## Films with (11-20) faces: calculated minimum direct gap and electron affinity

The table below lists the minimum direct gap and electron affinity of 7 films with (11-20) faces. All values were calculated with PBE+D3(BJ) in Quantum ESPRESSO 7.5. The calculations used structures that had previously been relaxed with PBEsol.

| crystal | crystal structure | film | minimum direct gap (eV) | electron affinity (eV) |
|---|---|---|---|---|
| Al2AsP(11-20) | R3m | 9.9 Å | 1.252 | 4.7 |
| AlInP2(11-20) | R3m | 8.0 Å | 1.760 | 4.1 |
| Li2Ga2SeS3(11-20) | – | 8 Å, Se at the surface | 2.000 | 4.0 |
| Cd2HgSeS2(11-20) | P3m1 | 4.2 Å | 1.713 | 3.9 |
| AgBiS2(11-20) | R-3m | 8.0 Å | 0.884 | 3.8 |
| Ca2SbBr(11-20) | P-6m2 | 10.6 Å | 1.240 | 3.2 |
| NaBiSeS(11-20) | R3m | 8.2 Å | 1.853 | 3.1 |

For these crystals, the minimum direct gap was not a useful guide to the electron affinity, as the two showed no clear relation. The electron affinity ranged from 3.1 eV for NaBiSeS(11-20) to 4.7 eV for Al2AsP(11-20). With values of minimum direct gap of 1.252 eV and 1.240 eV, Al2AsP(11-20) and Ca2SbBr(11-20) were almost alike in this respect, yet their electron affinity was clearly different: 4.7 eV for Al2AsP(11-20) and 3.2 eV for Ca2SbBr(11-20).